**Computed mean nearest-neighbour distance, formation energy and density of states near the Fermi level of crystals that contain nickel**

The values in the table were obtained from LDA calculations in SIESTA 5.4.2 and cover the mean nearest-neighbour distance, formation energy and density of states near the Fermi level of 15 crystals that contain nickel. The column for mean atomic mass was filled in from the formulas, not from the calculations.

| crystal | mean atomic mass (u) | mean nearest-neighbour distance (Å) | formation energy (eV/atom) | DOS within 0.2 eV of the Fermi level (states/eV per atom) |
|---|---|---|---|---|
| CoNi3Si3Ge (Pm) | 49 | 2.2611 | -0.555 | 0.269 |
| CoNiPd2Si4 (Pm) | 55 | 2.3036 | -0.577 | 0.257 |
| Ni3RuSi3Ge (Pm) | 54 | 2.3067 | -0.540 | 0.239 |
| Ni3PdGe4 (Pm) | 72 | 2.3492 | -0.346 | 0.286 |
| CoNiPt2Ge4 (Pm) | 100 | 2.3686 | -0.399 | 0.353 |
| Ni2Mo2SiGe3 (Pm) | 69 | 2.3731 | -0.151 | 0.675 |
| TiNiSiGe (Pmn2_1) | 52 | 2.3917 | -0.477 | 0.318 |
| MnNi3 (P-6m2) | 58 | 2.3937 | 0.019 | 1.656 |
| NiAgSbCl (R3m) | 81 | 2.4907 | -0.117 | 0.513 |
| Al4NiAgRu2 (R-3m) | 60 | 2.4917 | -0.509 | 0.489 |
| Ni3CuSn2 (P6/mmm) | 80 | 2.5108 | 0.057 | 0.482 |
| Al4NiIr2Ru (Cmmm) | 82 | 2.5184 | -0.851 | 0.297 |
| Al3NiPtRu (P4mm) | 73 | 2.5219 | -0.846 | 0.294 |
| Ni3Ag3Sn2 (P-4m2) | 92 | 2.6420 | 0.003 | 0.496 |
| Zr2Ni (I4/mcm) | 80 | 2.6509 | -0.358 | 0.997 |

- Across the table, the formation energy was generally higher for crystals whose density of states near the Fermi level was higher.
- The tendency did not hold for Zr2Ni and Ni3CuSn2. Although the density of states near the Fermi level of Zr2Ni was higher (0.997 states/eV per atom, compared with 0.482 states/eV per atom), its formation energy came out lower (-0.358 eV/atom, compared with 0.057 eV/atom).
- A further deviation appeared when Al4NiAgRu2 was compared with Ni3PdGe4. The formation energy of Al4NiAgRu2 came out lower (-0.509 eV/atom against -0.346 eV/atom), although Al4NiAgRu2 had the higher density of states near the Fermi level (0.489 states/eV per atom against 0.286 states/eV per atom).
- The 3 crystals that contain aluminium had a mean formation energy of -0.735 eV/atom, against -0.287 eV/atom for the remaining crystals.
- Of the crystals in the table, Ni3CuSn2 had the highest formation energy, at 0.057 eV/atom, and Al4NiIr2Ru the lowest formation energy, at -0.851 eV/atom.
- With a density of states near the Fermi level of 0.489 states/eV per atom for Al4NiAgRu2 and 0.496 states/eV per atom for Ni3Ag3Sn2, the two crystals were close in density of states near the Fermi level, yet their formation energy came out clearly apart, at -0.509 eV/atom and 0.003 eV/atom.